## Table of minimum optical phonon frequency and formation energy for crystals that contain carbon

Minimum optical phonon frequency and formation energy, calculated with rev-vdW-DF2 in VASP, for 7 crystals that contain carbon. Values are below.

| crystal | structure | min. optical phonon at Γ (cm⁻¹) | formation energy (eV/atom) |
|---|---|---|---|
| B2CO | P3m1 | 276.45 | -0.83 |
| CO | P2_13 | -27.84 | -0.38 |
| Al2TlPC | P4mm | 67.17 | 0.05 |
| GeSiC2 | R3m | 167.47 | 0.28 |
| ZrSiC2 | R3m | -99.67 | 0.33 |
| Ga4C | P-43m | 37.64 | 0.49 |
| SiSnC2 | P-6m2 | -187.06 | 1.07 |

Minimum optical phonon frequency and formation energy tend to move in opposite directions here. There are exceptions. GeSiC2 and CO go against this. Minimum optical phonon frequency: 167.47 cm⁻¹ for GeSiC2, -27.84 cm⁻¹ for CO. Formation energy: 0.28 eV/atom for GeSiC2, -0.38 eV/atom for CO. So GeSiC2 has the higher minimum optical phonon frequency but the higher formation energy. Largest value of formation energy is for SiSnC2 (1.07 eV/atom). Smallest is for B2CO (-0.83 eV/atom). The table lists some phonon frequencies as negative. These are imaginary frequencies. They show that this form of the structure is not stable.